Computed mean nearest-neighbour distance and Poisson's ratio for crystals that contain sulfur

We calculated the mean nearest-neighbour distance and Poisson's ratio of 12 crystals that contain sulfur with MACE-MPA-0, using MACE, and collect the results here.

```
crystal	structure	mean nearest-neighbour distance (Å)	Poisson's ratio
Ca3GeS	Pnma	2.81	0.29
K4SeS4	P-43m	2.76	0.31
Cd4S3O	Pm-3m	2.67	0.33
SrGeS3	cubic perovskite	2.61	0.32
NbS	I4_1md	2.51	0.36
Mg5Se2S3	R3m	2.50	0.35
Zn3HgSe2S2	P3m1	2.45	0.32
Mg2ZnS3	P3m1	2.41	0.33
AlGa3S6	R3	2.40	0.38
Zr4Te3SO4	R3	2.34	0.38
MgS2	C2/m	2.26	0.35
CeTiSO2	P4/mmm	2.21	0.36
```

- Crystals with a larger mean nearest-neighbour distance mostly have a lower Poisson's ratio, though the trend is not strict.
- The trend does not hold for NbS and Mg2ZnS3. With 2.51 Å against 2.41 Å, NbS has the larger mean nearest-neighbour distance, and still its Poisson's ratio, at 0.36, is higher than that of Mg2ZnS3, at 0.33.
- In this table, Ca3GeS has the largest mean nearest-neighbour distance, at 2.81 Å, and CeTiSO2 the smallest, at 2.21 Å.